For 7 crystals that contain copper, mean nearest-neighbour distance, density and density of states near the Fermi level were calculated with PBE in VASP and are tabulated below. Mean atomic masses derive from the chemical formulas, not from the calculations.

```
crystal             mean nearest-neighbour distance (Å)  density (g/cm³)  mean atomic mass (u)  DOS within 0.2 eV of the Fermi level (states/eV per atom)
CuPdSn2 (P-3m1)                                   2.711            8.450                   102                                                       0.35
NiCu3Ru2 (P-3m1)                                  2.570            9.906                    75                                                       1.07
Cu3Pt3SnSb (Pmm2)                                 2.703           13.181                   127                                                       0.47
AlCuRu (I4mm)                                     2.560            7.968                    64                                                       1.00
CuPdSn8 (C222)                                    2.811            7.496                   112                                                       0.43
Ni3Cu2AgGe2 (Pmm2)                                2.532            8.856                    70                                                       0.66
Cu3Au (Fm-3m)                                     2.608           11.788                    97                                                       0.30
```

Among these crystals, CuPdSn8 shows the largest mean nearest-neighbour distance and Ni3Cu2AgGe2 the smallest, with 2.811 Å and 2.532 Å. Where the mean nearest-neighbour distance is larger, the mean atomic mass is usually higher too. An exception is CuPdSn2: its mean nearest-neighbour distance is larger than that of Cu3Pt3SnSb (2.711 Å against 2.703 Å), yet its mean atomic mass is lower (102 u against 127 u).